Below we give the mean nearest-neighbour distance and work function for 11 films that contain lithium, as calculated with PBE in VASP.

```
crystal,crystal structure,film,mean nearest-neighbour distance (Å),work function (eV)
Li3Si2B3C13(010),–,"12 Å, Si at the surface",1.60,3.8
Li3Ge2B3C13(010),–,"12 Å, Ge at the surface",1.61,3.5
LiZn2Ni3(110),–,"12 Å, Li at the surface",2.48,3.8
Li2ZnPd4Sn(110),–,"9 Å, Zn at the surface",2.62,4.0
LiAg(10-10),–,"8 Å, Li at the surface",2.73,3.4
Li3In(110),Fm-3m,9.4 Å,2.83,3.6
LiAuSn(10-10),–,"8 Å, Sn at the surface",2.83,4.5
Li2MgCd(110),Heusler,9.5 Å,2.91,3.5
LiHg3(0001),P6_3/mmc,4.8 Å,3.01,3.7
LiLu(0001),–,"11 Å, Li at the surface",3.28,2.8
NaLi2Bi3(110),–,"7 Å, Li at the surface",3.36,4.2
```

LiAuSn(10-10) has the largest work function in the table (4.5 eV), and LiLu(0001) has the smallest work function (2.8 eV). The entries do not reveal a consistent dependence of the work function on the mean nearest-neighbour distance.